For 6 crystals that contain gold, elastic constant C11, Fermi velocity and elastic constant C44 were calculated with PBEsol using the unnamed plane-wave code. The results are listed below.

```
crystal      structure  C11 (GPa)  mean Fermi velocity (×10⁵ m/s)  C44 (GPa)
Ag2Au     antifluorite       91.0                          10.842        0.1
LiZnAuSn         F-43m       76.5                          10.555       25.4
NiAuPdSn          P3m1      133.8                           4.703       30.4
InAuPd2           P3m1      151.4                           5.323       42.4
AuPt            P4/mmm      316.6                           5.117       47.5
AlAu              R-3m      113.4                          10.460       53.9
```

Ag2Au has the highest Fermi velocity, 10.842 ×10⁵ m/s, and NiAuPdSn the lowest, 4.703 ×10⁵ m/s. Elastic constant C11 generally runs against Fermi velocity: crystals whose Fermi velocity is higher mostly have a lower elastic constant C11. An exception: Ag2Au has a Fermi velocity of 10.842 ×10⁵ m/s against 10.555 ×10⁵ m/s for LiZnAuSn, so the higher value, but an elastic constant C11 of 91.0 GPa against 76.5 GPa, which is higher.